Band gap, ionisation energy and electron affinity across films that contain zinc, computed values

For 9 films that contain zinc we computed the band gap, ionisation energy and electron affinity with HSEsol in VASP, and the results are collected in the table. We did not relax the structures with the same method. They had been relaxed with r2SCAN before these calculations.

| crystal | crystal structure | film | band gap (eV) | ionisation energy (eV) | electron affinity (eV) |
|---|---|---|---|---|---|
| LaZnSbO(100) | P4/nmm | 8.4 Å | 1.181 | 3.4 | 2.19 |
| MgZnO2(001) | I4_1/amd | 8.5 Å | 2.903 | 5.5 | 2.65 |
| MgZn4S5(11-20) | R3m | 5.8 Å | 3.810 | 6.8 | 3.03 |
| MgZn3CdSe5(100) | Imm2 | 6.1 Å | 2.628 | 6.3 | 3.65 |
| ZnHg2Te3(010) | Imm2 | 6.9 Å | 1.669 | 5.5 | 3.87 |
| ZnSiN2(11-20) | P3m1 | 4.6 Å | 2.338 | 6.4 | 4.02 |
| MgZnSe2(10-10) | R-3m | 4.4 Å | 0.889 | 5.0 | 4.13 |
| ZnSnSb2(110) | I-42d | 4.4 Å | 1.015 | 5.2 | 4.23 |
| MgZn2CdO4(010) | Amm2 | 8.0 Å | 0.646 | 5.6 | 4.98 |

The largest band gap belongs to MgZn4S5(11-20) (3.810 eV), the smallest band gap to MgZn2CdO4(010) (0.646 eV). Most crystals with a larger electron affinity show a smaller band gap, but this holds as a tendency rather than a rule. The tendency does not hold for MgZn3CdSe5(100) and LaZnSbO(100). The electron affinity of MgZn3CdSe5(100) is larger, 3.65 eV compared with 2.19 eV, but its band gap, 2.628 eV, is larger than that of LaZnSbO(100), 1.181 eV.